## Screening of crystals of space group Cmmm that contain oxygen by mean nearest-neighbour distance and band gap

For this screening we calculated the mean nearest-neighbour distance and band gap of 7 crystals of space group Cmmm that contain oxygen using WC as implemented in SIESTA 5.4.2, and the results are collected in the table. The mean atomic mass in the table is not a calculated result but follows directly from each formula.

<table>
<tr><th>crystal</th><th>mean nearest-neighbour distance (Å)</th><th>mean atomic mass (u)</th><th>band gap (eV)</th></tr>
<tr><td>GeSnO4</td><td>1.948</td><td>42.6</td><td>0.3</td></tr>
<tr><td>HfGeO4</td><td>1.954</td><td>52.5</td><td>1.3</td></tr>
<tr><td>ZrGeO4</td><td>1.955</td><td>38.0</td><td>1.2</td></tr>
<tr><td>RuWO4</td><td>1.961</td><td>58.2</td><td>0.0</td></tr>
<tr><td>LuTaO4</td><td>2.013</td><td>70.0</td><td>2.6</td></tr>
<tr><td>TiGeO4</td><td>1.925</td><td>30.7</td><td>1.1</td></tr>
<tr><td>SnSiO4</td><td>1.849</td><td>35.1</td><td>1.6</td></tr>
</table>

The mean nearest-neighbour distance spans from 1.849 Å for SnSiO4 up to 2.013 Å for LuTaO4. There is a general tendency for a larger mean nearest-neighbour distance to come with a higher mean atomic mass, with some exceptions. Compare GeSnO4 with ZrGeO4: the mean atomic mass is higher for GeSnO4 (42.6 u against 38.0 u), while the mean nearest-neighbour distance is smaller (1.948 Å against 1.955 Å). Keep in mind that WC usually gives band gaps smaller than those found by measurement.